Below are the calculated densities of states near the Fermi level of 7 crystals that contain molybdenum. The calculations used LDA (VWN) as implemented in FLEUR MaX-R8.1. The geometries of the crystals come from an earlier relaxation with r2SCAN+D3(BJ). The mean atomic mass depends only on the formula of a crystal and is therefore not part of the calculated results.

```
crystal,structure,DOS within 0.2 eV of the Fermi level (states/eV per atom),mean atomic mass (u)
MoPI,P6_3mc,0.30,84.61
TaMoSeS3,P3m1,0.44,75.34
ReMoSe2S2,P-6m2,0.46,84.04
PtMoTe2Se2,P3m1,0.52,117.36
TaMoTe2Se2,P3m1,0.53,115.01
Mo2N,R-3m,0.57,68.64
ReMoTe2Se2,P3m1,0.62,115.88
```

Knowing the density of states near the Fermi level of a crystal in this set says little about its mean atomic mass. The 3 crystals that contain tellurium have a mean density of states near the Fermi level of 0.56 states/eV per atom, compared with 0.44 states/eV per atom for the others. In density of states near the Fermi level, the table spans from MoPI, at 0.30 states/eV per atom, up to ReMoTe2Se2, at 0.62 states/eV per atom.